## Calculated longitudinal speed of sound and lattice parameter c for crystals of the WC type

The table below lists the longitudinal speed of sound and lattice parameter c of 12 crystals of the WC type. All values were calculated with SevenNet-0 in SevenNet.

```
crystal  longitudinal speed of sound (km/s)  c (Å)
CuAg                                  3.779   4.42
CuIr                                  4.752   4.29
FePd                                  4.400   4.27
CoCu                                  4.828   4.23
NiPd                                  4.733   4.21
CoW                                   5.373   4.16
CoRh                                  4.487   4.14
WN                                    5.733   2.91
NbN                                   8.057   2.91
HfN                                   5.416   2.88
NbC                                   7.332   2.83
MoC                                   7.914   2.83
```

The longitudinal speed of sound ranges from 3.779 km/s for CuAg to 8.057 km/s for NbN. Broadly, the lattice parameter c moves against the longitudinal speed of sound: a higher longitudinal speed of sound mostly goes with a smaller lattice parameter c.

One exception is CoCu. Its longitudinal speed of sound is higher than that of CoRh (4.828 km/s against 4.487 km/s), yet its lattice parameter c is larger (4.23 Å against 4.14 Å). The 3 crystals that contain copper have a mean longitudinal speed of sound of 4.453 km/s. For the others the mean is 5.938 km/s. A similar longitudinal speed of sound does not guarantee a similar lattice parameter c. For CoW and HfN the longitudinal speed of sound is 5.373 km/s and 5.416 km/s, while the lattice parameter c is 4.16 Å and 2.88 Å.